Results for crystals that contain gold: electron–phonon coupling constant, c-axis product of resistivity and mean free path and c-axis phonon-limited resistivity at 300 K

I computed the electron–phonon coupling constant, c-axis product of resistivity and mean free path and c-axis phonon-limited resistivity at 300 K of 11 crystals that contain gold at the PBEsol level with the unnamed code, and the table below summarizes the values. The column with the mean atomic mass is determined by the formula of each crystal rather than by the calculations.

```
crystal           mean atomic mass (u)  electron–phonon coupling λ  c-axis product of resistivity and mean free path (×10⁻¹⁶ Ω m²)  c-axis phonon-limited resistivity at 300 K (μΩ cm)
Ag3Au (I4/mmm)                  130.15                       0.136                                                           8.949                                                 2.1
Ag2Au (R-3m)                    137.57                       0.155                                                          11.125                                                 2.9
Ag2AuPd (P-6m2)                 129.78                       0.136                                                          13.125                                                 3.2
AgAu5 (R32)                     182.12                       0.197                                                           9.465                                                 3.7
InAg2Au (P-6m2)                 131.88                       0.279                                                          12.464                                                 6.4
InAgAu2 (P3m1)                  154.16                       0.329                                                          13.267                                                 8.2
InAgAu2 (I-4m2)                 154.16                       0.377                                                          12.400                                                 9.4
In2Ni2Au (P3m1)                 108.80                       0.278                                                          17.077                                                19.5
InAuPtSn (P3m1)                 156.40                       0.462                                                          18.545                                                23.0
HfAu2 (I4/mmm)                  190.81                       0.400                                                          30.945                                                54.5
Y3Zn2Au (P4/mmm)                 99.07                       0.558                                                          18.838                                                82.6
```

Of the crystals in the table, 7 contain silver. Their mean electron–phonon coupling constant is 0.230, while that of the others is 0.425. Looking at the electron–phonon coupling constants and c-axis phonon-limited resistivities at 300 K together, a larger electron–phonon coupling constant is mostly accompanied by a higher c-axis phonon-limited resistivity at 300 K. For InAgAu2 (P3m1) and In2Ni2Au, the trend is reversed: InAgAu2 (P3m1) has the larger electron–phonon coupling constant of the two (0.329 and 0.278), but the c-axis phonon-limited resistivity at 300 K of InAgAu2 (P3m1) (8.2 μΩ cm) is lower than that of In2Ni2Au (19.5 μΩ cm).